The table below lists 9 crystals of space group C2/m with their maximum zone-centre phonon frequency without LO shift, mean nearest-neighbour distance, density and shear modulus, all calculated with PET-OMat-S in UPET.

| crystal | max. phonon at Γ, no LO shift (cm⁻¹) | mean nearest-neighbour distance (Å) | density (g/cm³) | shear modulus (GPa) |
|---|---|---|---|---|
| Cu3Au4PdSn4 | 183 | 2.719 | 11.414 | 24 |
| NaLiGa8 | 237 | 2.689 | 4.852 | 14 |
| Cu3Au2 | 201 | 2.635 | 13.508 | 27 |
| LiZr2S4 | 356 | 2.580 | 3.656 | 27 |
| FeCo2Te4 | 219 | 2.565 | 8.216 | 44 |
| Al5Cu4Au | 377 | 2.491 | 6.604 | 55 |
| Ni5S8 | 359 | 2.264 | 4.601 | 33 |
| Hf2TaNbC4 | 692 | 2.264 | 11.879 | 184 |
| Ti7C2N5 | 651 | 2.118 | 5.204 | 177 |

Hf2TaNbC4 has the highest shear modulus of the table, 184 GPa. At the other end is NaLiGa8, with 14 GPa. Crystals with a larger mean nearest-neighbour distance mostly have a lower shear modulus, although this is a tendency rather than a strict rule. Not every pair follows this. Although Al5Cu4Au has a larger mean nearest-neighbour distance than Ni5S8 (2.491 Å against 2.264 Å), its shear modulus is higher (55 GPa against 33 GPa).